The table lists change in volume per atom and distance to the site's neighbours for 17 point defects in crystals that contain hafnium, calculated with PBEsol in GPAW 26.7.0.

| crystal | crystal structure | defect | change in volume (%) | mean distance to neighbours (Å) |
|---|---|---|---|---|
| HfGeO4 | Pmn2_1 | V-doped, cell of 24 atoms | -3.012 | 1.948 |
| HfWO5 | Pmm2 | 10% N | 2.098 | 2.027 |
| ZrHf2TiO8 | Pm | Ta-doped, cell of 24 atoms | -0.498 | 2.068 |
| Zr2HfN3 | P-3m1 | 25% Ta | -1.951 | 2.206 |
| HfNbC2 | P4/mmm | Zr-doped, cell of 32 atoms | 0.177 | 2.273 |
| Zr2HfTiO8 | I-4 | 25% Lu | 1.769 | 2.281 |
| Hf3Ta2C5 | Immm | 10% B | 0.868 | 2.292 |
| HfSiC2 | P3m1 | 5.56% P | 2.888 | 2.357 |
| ZrHf2C3 | P2/m | 16.7% B | 1.712 | 2.370 |
| Hf2S | P6_3/mmc | Mo-doped, cell of 24 atoms | -1.708 | 2.469 |
| HfRuP | P-62m | As-doped, cell of 27 atoms | 0.850 | 2.664 |
| ZrHfSeC | R3m | 25% P, −2.4% biaxial strain in the (0001) plane | -1.324 | 2.700 |
| HfSi2 | Cmcm | 5% Ge | 0.508 | 2.708 |
| Hf3Ge2 | P4/mbm | 8.33% Zr | 0.235 | 2.791 |
| HfTiSi3Ge | C2 | 25% Sb | 1.833 | 2.821 |
| HfAl3 | I4/mmm | Ga-doped, cell of 32 atoms | -0.028 | 2.884 |
| Zr3Hf | P6_3/mmc | 16.7% Na | 0.934 | 3.187 |

Sorting by distance to the site's neighbours gives no recognisable pattern in change in volume per atom. Averaged over the 4 crystals that contain oxygen, distance to the site's neighbours is 2.081 Å. Over the remaining crystals it is 2.594 Å. Distance to the site's neighbours ranges from 1.948 Å for V-doped HfGeO4 to 3.187 Å for Zr3Hf with 16.7% Na.